Density and mean nearest-neighbour distance were calculated for 9 crystals that contain iodine with PET-MAD-S 1.6 in UPET and are collected below. The mean atomic mass needs no calculation and is given from the formula. Caveat: some of these crystals exist only on paper, and calculations of this kind do not show which of them can be made.

\begin{tabular}{lrrr}
\hline
crystal & density (g/cm³) & mean nearest-neighbour distance (Å) & mean atomic mass (u) \\
\hline
KPtS6I (P312) & 3.639 & 2.473 & 61 \\
Na4PI2N (P3m1) & 3.139 & 2.649 & 49 \\
SrLi4Se2I2 (P4/mmm) & 3.442 & 2.704 & 59 \\
NaAgICl (P4/mmm) & 4.574 & 2.938 & 73 \\
CsKGe2I6 (R3m) & 4.069 & 3.009 & 108 \\
RbAgI2 (P-3m1) & 4.993 & 3.236 & 112 \\
TlPbI2Br (P4/mmm) & 5.375 & 3.276 & 149 \\
CsPbI3 (I4/mcm) & 4.864 & 3.353 & 144 \\
Rb6IBr5 (C2/m) & 3.895 & 3.583 & 87 \\
\hline
\end{tabular}

Of all entries, Rb6IBr5 has the largest mean nearest-neighbour distance and KPtS6I the smallest (3.583 Å and 2.473 Å). In most rows a larger mean nearest-neighbour distance goes with a higher mean atomic mass. Rb6IBr5 vs RbAgI2: the mean nearest-neighbour distance of Rb6IBr5 is larger (3.583 Å vs 3.236 Å), its mean atomic mass lower (87 u vs 112 u). Contrary to the trend.